### Calculated values of longitudinal speed of sound, volume per atom and transverse speed of sound for crystals of space group C2/m

Calculations with SevenNet-0 in SevenNet 0.13.0 supply the longitudinal speed of sound, volume per atom and transverse speed of sound of 16 crystals of space group C2/m, and the table collects the results. Unlike the other columns, the mean atomic mass is not computed from the calculations. It is fixed by the formula alone.

| crystal | longitudinal speed of sound (km/s) | mean atomic mass (u) | volume per atom (Å³) | transverse speed of sound (km/s) |
|---|---|---|---|---|
| TaNb4Ru5 | 4.550 | 105.79 | 16.2 | 1.08 |
| Sn4Te2SeS | 3.302 | 105.13 | 29.4 | 1.80 |
| Co3Pd2 | 4.715 | 77.93 | 13.0 | 1.98 |
| ZrNbW2C4 | 6.092 | 74.98 | 11.3 | 2.58 |
| Fe2CoNi3Pd2 | 4.444 | 69.94 | 12.1 | 2.32 |
| LuFeAg2O4 | 4.656 | 63.82 | 14.4 | 2.09 |
| Hf6SiSnO16 | 6.250 | 61.40 | 12.1 | 3.32 |
| FeCo3 | 5.445 | 58.16 | 11.1 | 2.48 |
| Fe3Ni2 | 4.902 | 56.98 | 11.3 | 2.45 |
| Y6ScInN8 | 6.742 | 50.33 | 14.2 | 3.75 |
| TiTaNbO6 | 6.685 | 46.41 | 11.8 | 3.28 |
| YSc2InN4 | 7.062 | 43.71 | 12.7 | 3.91 |
| Sr2SiN2Cl2 | 4.462 | 43.18 | 23.1 | 2.29 |
| Ca2YRuO6 | 6.745 | 36.61 | 13.4 | 3.37 |
| Ti6AlN7 | 9.751 | 29.45 | 9.5 | 5.32 |
| AlGaFe2F10 | 6.113 | 28.46 | 12.8 | 3.14 |

The transverse speed of sound ranges from 1.08 km/s for TaNb4Ru5 up to 5.32 km/s for Ti6AlN7, so these two crystals mark the lowest and the highest transverse speed of sound in the table. Crystals with a higher longitudinal speed of sound tend to have a higher transverse speed of sound as well, although this is a tendency rather than a strict rule. Compare Co3Pd2 with Fe2CoNi3Pd2: Co3Pd2 has the higher longitudinal speed of sound, 4.715 km/s against 4.444 km/s, while its transverse speed of sound of 1.98 km/s is lower than the 2.32 km/s of Fe2CoNi3Pd2. Among the crystals in the table, 4 contain nitrogen. Their mean transverse speed of sound is 3.82 km/s, whereas the mean for the others is 2.49 km/s.